Using SIESTA 5.4.2 with PBE, elastic constant C12, longitudinal speed of sound and elastic constant C11 were computed for 13 crystals that contain copper, and these values make up the table below.

```
crystal,structure,C12 (GPa),longitudinal speed of sound (km/s),C11 (GPa)
SrCuO2,P4/mmm,113.8,6.0,238
CuBiO3,R-3c,109.9,4.5,191
CuSn2,fluorite,45.3,3.5,108
ZrCdCu2,Heusler,98.3,4.9,168
CdCuO2,P-4m2,194.9,4.9,245
ZrAl2Cu,P4/nmm,70.4,6.0,182
CaCuO2,P4/mmm,145.5,6.7,287
CdCuO2,P4/mmm,166.7,5.3,283
Cu4Br3Cl,Pm-3m,41.8,3.4,71
HfCuN2,P3m1,143.1,5.4,319
ZrAlCu2,Heusler,107.9,5.4,168
Mg3Cu2O5,I4/mmm,70.4,7.5,283
GaCuO2,P6_3/mmc,81.5,6.1,227
```

If the rows are compared pairwise, the one with the higher elastic constant C12 usually also has the higher elastic constant C11. Compare CuBiO3 with Mg3Cu2O5. With 109.9 GPa against 70.4 GPa, CuBiO3 has the higher elastic constant C12, and still its elastic constant C11 is lower: 191 GPa against 283 GPa. If only the 3 crystals that contain cadmium are taken, the mean elastic constant C12 is 153.3 GPa. Without them it is 93.0 GPa. At the top of the range stands CdCuO2 (P-4m2), with an elastic constant C12 of 194.9 GPa. At the bottom stands Cu4Br3Cl, with 41.8 GPa.